The table lists the defect formation energy and maximum gap near the Fermi level of 9 zinc vacancies, calculated with PBEsol in the unnamed plane-wave code.

```
crystal    crystal structure                                                                               defect  defect formation energy (eV)  max. gap near the Fermi level (eV)
Zn2SiO4                I-42d                                                         Zn vacancy, cell of 27 atoms                         6.445                                2.93
MgZnO2                    Cm                                           Zn vacancy (site 1 of 4), cell of 31 atoms                         6.003                                1.97
ScZnInO4                 R3m                                                         Zn vacancy, cell of 48 atoms                         5.858                                1.95
MgZnSiO4                Imma                                                         Zn vacancy, cell of 27 atoms                         4.821                                2.91
Zn3HgS4                P-4m2  Zn vacancy (site 1 of 2), +1.2% biaxial strain in the (001) plane, cell of 31 atoms                         3.800                                1.14
Zn2SeS                  P3m1                                  Zn vacancy (next to 1 S and 3 Se), cell of 35 atoms                         3.237                                1.54
Zn3Ga2Se6                 R3                                                         Zn vacancy, cell of 43 atoms                         2.521                                0.67
Zn3CdAs8                C222                                           Zn vacancy (site 2 of 2), cell of 23 atoms                         1.901                                0.38
ZnHg2Te3                  C2                                                         Zn vacancy, cell of 23 atoms                         1.473                                0.32
```

Range of the defect formation energy: from 1.473 eV for the Zn vacancy in ZnHg2Te3 to 6.445 eV for the Zn vacancy in Zn2SiO4. A larger maximum gap near the Fermi level mostly goes with a higher defect formation energy in this table. The Zn vacancy in MgZnSiO4 runs against this: its maximum gap near the Fermi level is larger than that of the Zn vacancy in MgZnO2 (2.91 eV against 1.97 eV), yet its defect formation energy is lower (4.821 eV against 6.003 eV). Averaged over the 4 crystals that contain oxygen, the defect formation energy is 5.782 eV. Averaged over the others, it is 2.586 eV. Neutral defects only. The reference for exchanged atoms is the pure elements.